### Calculated Poisson's ratio, longitudinal speed of sound and shear modulus of crystals of three elements

The table lists 11 crystals of three elements with their Poisson's ratio, longitudinal speed of sound and shear modulus. We calculate all values with PET-OMat-S in UPET.

| crystal | Poisson's ratio | longitudinal speed of sound (km/s) | shear modulus (GPa) |
|---|---|---|---|
| VMoN2 (P312) | 0.225 | 9.06 | 224.57 |
| Al3As2P (Cc) | 0.258 | 6.30 | 41.53 |
| Ta2MoC3 (C2/m) | 0.259 | 6.69 | 181.68 |
| Zr3HfN4 (R-3m) | 0.269 | 6.87 | 130.99 |
| ZrHf3N2 (Amm2) | 0.276 | 5.20 | 96.73 |
| InAlSb2 (R3m) | 0.287 | 3.87 | 21.58 |
| Ta3AlCo8 (C2/m) | 0.293 | 5.53 | 104.70 |
| Y2NiSi3 (P-6m2) | 0.295 | 5.65 | 44.43 |
| NiIrGe2 (Pmn2_1) | 0.310 | 4.58 | 63.27 |
| TaAgO3 (cubic perovskite) | 0.320 | 5.98 | 82.91 |
| In4BSb5 (R3m) | 0.322 | 3.44 | 16.99 |

The longitudinal speed of sound and the Poisson's ratio tend to move in opposite directions. A higher longitudinal speed of sound usually goes with a lower Poisson's ratio. InAlSb2 has a longitudinal speed of sound of 3.87 km/s and a Poisson's ratio of 0.287. TaAgO3 has a higher longitudinal speed of sound, 5.98 km/s. Its Poisson's ratio, 0.320, is nonetheless higher. This pair goes against the trend. Zr3HfN4 and Al3As2P also break the trend. Zr3HfN4 has the higher longitudinal speed of sound, 6.87 km/s against 6.30 km/s. Yet its Poisson's ratio is higher than that of Al3As2P, 0.269 against 0.258. The 3 crystals that contain nitrogen have a mean Poisson's ratio of 0.257. The others have a mean of 0.293. The Poisson's ratio ranges from 0.225 for VMoN2 to 0.322 for In4BSb5.